## Surface energy and minimum direct gap for a set of films with (11-20) faces that contain phosphorus

For 10 films with (11-20) faces that contain phosphorus, we calculated the surface energy and minimum direct gap with PBEsol in Quantum ESPRESSO, and the results are collected in the table below.

| crystal | crystal structure | film | surface energy (J/m²) | minimum direct gap (eV) |
|---|---|---|---|---|
| Al5AsP2N2(11-20) | R3m | 3.6 Å | 0.343 | 1.879 |
| In5SbAs3P(11-20) | R3m | 4.3 Å | 0.424 | 1.611 |
| Ga2SbP(11-20) | P3m1 | 6.1 Å | 0.526 | 0.788 |
| AlIn3P4(11-20) | P3m1 | 4.1 Å | 0.574 | 2.041 |
| GaIn4As2P3(11-20) | R3m | 6.2 Å | 0.644 | 0.689 |
| AlGa2SbP2(11-20) | P3m1 | 8.0 Å | 0.645 | 1.173 |
| Al3GaInP5(11-20) | R3m | 3.9 Å | 0.712 | 2.121 |
| Ga4InP5(11-20) | R3m | 7.8 Å | 0.779 | 1.603 |
| Al4GaP5(11-20) | R3m | 3.9 Å | 0.789 | 2.222 |
| Al2AsP(11-20) | R3m | 17.7 Å | 0.888 | 1.365 |

Al4GaP5(11-20) shows the largest minimum direct gap in the set, 2.222 eV, and GaIn4As2P3(11-20) the smallest, 0.689 eV. No clear relation between surface energy and minimum direct gap is apparent in this table. For Ga4InP5(11-20) and Al4GaP5(11-20), the surface energy is nearly identical (0.779 J/m², 0.789 J/m²), while the minimum direct gap differs clearly (1.603 eV, 2.222 eV). A mean minimum direct gap of 1.800 eV is found for the 6 crystals that contain aluminium, and one of 1.173 eV for all others.